For 13 crystals of space group P3m1, the table gives the minimum direct gaps that PBE0@PBE calculations in GPAW yield. PBE+D3(BJ) provides the relaxed crystal structures that these calculations start from. We take the mean atomic mass from the chemical formula. No calculation is needed for it.

```
crystal     minimum direct gap (eV)  mean atomic mass (u)
Sn3Se2S4                      2.584                  71.4
Ga3InTeSe3                    1.664                  86.1
ZrSeS                         2.929                  67.4
Mo2TeSeS2                     1.776                  77.1
Hf4SeS7                       2.997                  84.8
Al3Ga5Se8                     2.638                  66.3
Mo4Te3Se5                     1.982                  96.8
Al4Se3S                       3.764                  47.1
Ga7InSe7S                     2.110                  74.2
Ga2TeSe                       1.363                  86.5
Al4Te2SeS                     2.593                  59.3
Sn4Se5S3                      2.113                  80.5
MoTeSe                        1.928                 100.8
```

As a rule, the mean atomic mass is lower where the minimum direct gap is larger. Compare Hf4SeS7 with Sn3Se2S4: the minimum direct gap is 2.997 eV for Hf4SeS7 and 2.584 eV for Sn3Se2S4, while the mean atomic mass is 84.8 u and 71.4 u. So the crystal with the larger minimum direct gap here has the higher mean atomic mass. Another exception comes from ZrSeS and Al4Te2SeS. The minimum direct gap of ZrSeS is larger (2.929 eV versus 2.593 eV), yet ZrSeS has a higher mean atomic mass than Al4Te2SeS, with 67.4 u compared with 59.3 u. Of all entries, Al4Se3S has the largest minimum direct gap, at 3.764 eV, and Ga2TeSe the smallest minimum direct gap, at 1.363 eV. The 3 crystals that contain aluminium have a mean minimum direct gap of 2.998 eV, the others a mean of 2.145 eV.